# Mean nearest-neighbour distance and formation energy calculated for crystals that contain barium

Calculations with PBE+D3(BJ) in Quantum ESPRESSO give the mean nearest-neighbour distance and formation energy of the 13 crystals that contain barium listed in the table below. The mean atomic mass needs no calculation of this kind, since the formula determines it.

| crystal | mean atomic mass (u) | mean nearest-neighbour distance (Å) | formation energy (eV/atom) |
|---|---|---|---|
| Ba2HgSnH8 (P4mm) | 50.17 | 2.1933 | -0.1368 |
| Ba2SnPbH8 (P4mm) | 50.72 | 2.2505 | -0.1760 |
| BaSiN2 (P3m1) | 48.36 | 1.9261 | -0.3342 |
| Ba3Sb (Fm-3m) | 133.44 | 3.7062 | -0.3554 |
| Ba2SrSnH8 (P4mm) | 40.75 | 2.2957 | -0.3593 |
| Ba2CaSnH8 (P4mm) | 36.79 | 2.2454 | -0.3602 |
| BaTl2 (P6_3/mmc) | 182.03 | 3.2686 | -0.4176 |
| BaSrO20 (P422) | 24.77 | 1.3940 | -0.4292 |
| BaGeCO (P3m1) | 59.49 | 2.0941 | -0.5733 |
| Ba3BiP (P-6m2) | 130.39 | 3.1817 | -0.7374 |
| BaSrH3NO6 (P-6) | 28.16 | 1.3643 | -1.6371 |
| BaO (NiAs type) | 76.66 | 2.7417 | -2.5746 |
| Ba3CdF8 (Pm-3m) | 56.37 | 2.5165 | -3.4539 |

The formation energy spans a range from -3.4539 eV/atom for Ba3CdF8 up to -0.1368 eV/atom for Ba2HgSnH8. If one sorts the table by mean atomic mass, the formation energy shows no clear pattern along the list. Averaged over the 4 crystals that contain tin, the formation energy comes to -0.2581 eV/atom, compared with -1.1681 eV/atom for the rest.